For 12 crystals that contain lead, the mean nearest-neighbour distance, formation energy and density given below were obtained from SevenNet-l3i5 calculations performed in SevenNet.

| crystal | mean nearest-neighbour distance (Å) | formation energy (eV/atom) | density (g/cm³) |
|---|---|---|---|
| SrZrHfPbO6 (Pm) | 2.16 | −2.8896 | 7.441 |
| Hf2SnPbO6 (P4/mmm) | 2.25 | −2.4909 | 9.047 |
| SrTi2PbO6 (I-42m) | 2.12 | −2.7171 | 6.535 |
| HfTi2Pb3O9 (P4mm) | 2.04 | −2.3905 | 8.130 |
| Ba3HfPb2O9 (P4/mmm) | 2.31 | −2.2475 | 7.989 |
| ZrRuPb2O6 (I4mm) | 2.17 | −1.6756 | 8.522 |
| Mg3Pb3Se2S4 (Cm) | 2.74 | −0.8914 | 5.732 |
| SrCaPb2O6 (I-42m) | 2.26 | −1.6717 | 7.082 |
| ScTaPb2S6 (C2/m) | 2.56 | −0.9631 | 5.963 |
| Pb2ClOF (Cmme) | 2.55 | −1.6104 | 7.286 |
| Sr2TiPbO6 (Amm2) | 2.08 | −2.3701 | 6.073 |
| Au8Ge3Pb (P-4m2) | 2.83 | 0.0866 | 13.073 |

The formation energy ranges from −2.8896 eV/atom for SrZrHfPbO6 to 0.0866 eV/atom for Au8Ge3Pb. A larger mean nearest-neighbour distance generally goes with a higher formation energy in this set. The tendency does not hold for SrZrHfPbO6 relative to HfTi2Pb3O9: with 2.16 Å against 2.04 Å, SrZrHfPbO6 has the larger mean nearest-neighbour distance, but its formation energy of −2.8896 eV/atom is lower than that of HfTi2Pb3O9, −2.3905 eV/atom.